Here you will find 14 crystals of space group I-4m2 together with their volume per atom, Poisson's ratio, shear modulus and elastic constant C33. Every value comes from a PET-MAD-S 1.6+D3(BJ) calculation run in UPET 0.3.1.

```
crystal	volume per atom (Å³)	Poisson's ratio	shear modulus (GPa)	C33 (GPa)
MgScSe2I	29.00	0.3483	15	99
Y2ScInN4	13.25	0.2316	117	334
In5SbAs4	29.18	0.3125	23	75
Ga3In2Sb5	30.77	0.2783	24	69
Zn3Te2Se	26.02	0.2845	27	75
ZnCd4Te4Se	31.89	0.3439	15	57
Zn3Te2S	24.87	0.2858	28	78
MgScS2I	26.38	0.3535	17	100
Lu2ScInN4	12.43	0.1949	139	345
Al2BAsP2	17.84	0.2425	60	189
Hg7Se2S5	26.70	0.4015	11	62
Al5As3P2	21.62	0.2572	43	113
Mg5Te4S	30.61	0.3407	14	50
Mg3Te2S	29.06	0.3317	16	54
```

If you sort by elastic constant C33, Lu2ScInN4 comes out on top with 345 GPa, while Mg5Te4S sits at the bottom with 50 GPa. Crystals with a higher elastic constant C33 tend to have a smaller volume per atom, though not in every case.

One exception is Ga3In2Sb5. Its elastic constant C33 is higher than that of Mg3Te2S (69 GPa against 54 GPa), yet its volume per atom is larger (30.77 Å³ against 29.06 Å³). A further case is MgScSe2I compared with Zn3Te2Se. Here MgScSe2I has the higher elastic constant C33, 99 GPa against 75 GPa, and still its volume per atom (29.00 Å³) is larger than that of Zn3Te2Se (26.02 Å³). If you split the table, the 4 crystals that contain scandium come to a mean elastic constant C33 of 220 GPa, compared with 82 GPa for the rest.

Whether every crystal here can be made is beyond what these calculations show. Some exist only as computed structures.